# Mean nearest-neighbour distance and density in crystals of space group I4/mmm, calculated values

Below are 18 crystals of space group I4/mmm. The columns give their mean nearest-neighbour distance and density. These values come from MEAM calculations in LAMMPS. Mean atomic mass is taken from the formula. It is not part of the computed results.

| crystal | mean nearest-neighbour distance (Å) | density (g/cm³) | mean atomic mass (u) |
|---|---|---|---|
| Si | 2.31 | 2.24 | 28.1 |
| C | 1.47 | 3.32 | 12.0 |
| Al7Ni | 2.72 | 3.39 | 30.9 |
| Al6Ni | 2.69 | 3.43 | 31.5 |
| Al6Co | 2.68 | 3.47 | 31.5 |
| Al3Fe4 | 2.48 | 5.76 | 43.5 |
| V3Ni2 | 2.52 | 7.11 | 54.0 |
| CrNi3 | 2.50 | 8.52 | 57.0 |
| Mn2FeCoNi12 | 2.50 | 8.60 | 58.1 |
| Co5Ni4 | 2.49 | 8.89 | 58.8 |
| Ni2Cu | 2.50 | 8.94 | 60.3 |
| NiCu3 | 2.54 | 8.94 | 62.3 |
| NiCu2 | 2.52 | 8.95 | 61.9 |
| VPd3 | 2.72 | 10.59 | 92.6 |
| Ni8W | 2.50 | 10.63 | 72.6 |
| FePd3 | 2.71 | 10.94 | 93.8 |
| CoPt2 | 2.67 | 17.72 | 149.7 |
| TiPt8 | 2.77 | 19.58 | 178.7 |

Crystals with a higher mean atomic mass mostly have a higher density as well. This is a tendency, not a strict rule. Compare Si with C. The mean atomic mass is higher for Si, at 28.1 u against 12.0 u. The density of Si, 2.24 g/cm³, is nevertheless lower than that of C, 3.32 g/cm³. The volume per atom of Si is 20.85 Å³. For C it is 6.00 Å³. Density equals mean atomic mass divided by volume per atom. The larger volume outweighs the heavier atoms of Si. This is why Si is less dense than C. The highest density belongs to TiPt8, with 19.58 g/cm³. The lowest belongs to Si, with 2.24 g/cm³. Split the table by whether the crystals contain aluminium. The 4 that do have a mean density of 4.01 g/cm³. The rest have 9.64 g/cm³.